For 8 crystals that contain indium we calculated the densities of states near the Fermi level with PBE+rVV10L, running VASP, and the results are summarised below. Before the calculations, the structures were relaxed using PBEsol. The mean atomic mass is not a calculated result but follows from the formula.

| crystal | DOS within 0.2 eV of the Fermi level (states/eV per atom) | mean atomic mass (u) |
|---|---|---|
| In2Co3Pd3Sn2 (Pmm2) | 0.9 | 96.3 |
| In2Co3Pd3Sb2 (Pmm2) | 0.7 | 96.9 |
| In2Co3Pd3Bi2 (Pmm2) | 0.7 | 114.4 |
| In2CuTe4 (I-4) | 0.5 | 114.8 |
| In5Sn (R32) | 0.5 | 115.5 |
| In2AgAuSn6 (C2) | 0.4 | 124.7 |
| Al3InCu2 (Fmm2) | 0.4 | 53.8 |
| InCdTeSe (P4/mmm) | 0.2 | 108.5 |

At the top end, In2Co3Pd3Sn2 reaches a density of states near the Fermi level of 0.9 states/eV per atom, and at the bottom end InCdTeSe has 0.2 states/eV per atom. The mean atomic mass and the density of states near the Fermi level do not appear to be related here in any clear way. The mean density of states near the Fermi level is 0.8 states/eV per atom for the 3 crystals that contain palladium and 0.4 states/eV per atom for the others.